### Table of electron affinity, ionisation energy and band gap for sheets that contain nitrogen

This report covers 8 sheets that contain nitrogen. Their electron affinity, ionisation energy and band gap were obtained from HSE06@PBE calculations carried out with GPAW. The crystal structures were relaxed beforehand with rev-vdW-DF2, a different method from the one used for these values.

```
crystal                 form  electron affinity (eV)  ionisation energy (eV)  band gap (eV)
Ge2NCl              2 layers                   4.376                    5.72          1.346
Ge2BrN              2 layers                   4.131                    5.48          1.350
Ge2IN               2 layers                   4.070                    5.38          1.313
MoSiH4N2            2 layers                   3.971                    6.93          2.961
AsN                 3 layers                   3.152                    5.46          2.311
LiH2NO3         single layer                   3.034                    7.49          4.458
InB2N3              3 layers                   3.003                    6.23          3.224
BN        parallel, B over B                   1.014                    6.47          5.453
```

- In the band gap column the two ends are BN and Ge2IN: BN has the largest band gap with 5.453 eV, and Ge2IN the smallest band gap with 1.313 eV.
- The band gap and the electron affinity broadly run against each other here. Where the band gap is larger, the electron affinity is mostly smaller.
- Compare Ge2NCl with Ge2IN. Although Ge2NCl has a larger band gap (1.346 eV versus 1.313 eV), its electron affinity is larger (4.376 eV versus 4.070 eV).
- Of the crystals in the table, 3 contain germanium. Their mean band gap is 1.336 eV, while the others have a mean of 3.681 eV.